### The density of states near the Fermi level and Fermi velocity of crystals of the CsCl type, calculated

For 10 crystals of the CsCl type, the table shows density of states near the Fermi level and Fermi velocity. These are results of PBEsol calculations run in FLEUR. The mean atomic mass comes from the formula, not from the calculations.

```
crystal  DOS within 0.2 eV of the Fermi level (states/eV per atom)  mean Fermi velocity (×10⁵ m/s)  mean atomic mass (u)
LiHg                                                          0.30                            12.0                   104
MgPd                                                          0.45                             7.8                    65
CaHg                                                          0.59                             7.6                   120
YNi                                                           0.64                             6.5                    74
MnAg                                                          0.65                             5.5                    81
AuPt                                                          0.71                             4.6                   196
TiTc                                                          0.81                             6.1                    72
GdAg                                                          1.02                             4.0                   133
LiLa                                                          1.57                             3.6                    73
NdCd                                                          7.92                             0.5                   128
```

Of the crystals listed, LiHg has the highest Fermi velocity (12.0 ×10⁵ m/s). The lowest belongs to NdCd (0.5 ×10⁵ m/s). A higher density of states near the Fermi level tends to go with a lower Fermi velocity, though not in every case. TiTc and MnAg are an exception. The density of states near the Fermi level of TiTc, 0.81 states/eV per atom, exceeds that of MnAg, 0.65 states/eV per atom, yet the Fermi velocity of TiTc is higher: 6.1 ×10⁵ m/s against 5.5 ×10⁵ m/s.